Each row gives one of 7 films with (001) faces, with the band gap, electron affinity and mean nearest-neighbour distance calculated with PBEsol in VASP.

```
crystal      crystal structure                    film  band gap (eV)  electron affinity (eV)  mean nearest-neighbour distance (Å)
KNa2F3(001)                  –  8 Å, Na at the surface           4.73                     1.9                               2.4136
AlN(001)             rock salt                   6.1 Å           3.27                     1.7                               2.0084
TiO2(001)                 C2/m                  18.8 Å           2.54                     4.5                               1.8520
GeO2(001)                 Pbcn                   9.6 Å           2.32                     5.3                               1.7967
Na2S(001)                 Pnma                  16.6 Å           1.91                     2.0                               2.7282
GeSnO4(001)             P2_1/c                   5.1 Å           1.09                     6.3                               1.8639
Sb3N5(001)                Cmcm                  10.4 Å           0.27                     5.5                               2.0361
```

At 4.73 eV, the band gap of KNa2F3(001) is the largest in the table. That of Sb3N5(001), at 0.27 eV, is the smallest. Where the band gap is larger, the electron affinity is usually smaller. KNa2F3(001) runs against this: its band gap is larger than that of AlN(001) (4.73 eV against 3.27 eV), yet its electron affinity is larger (1.9 eV against 1.7 eV).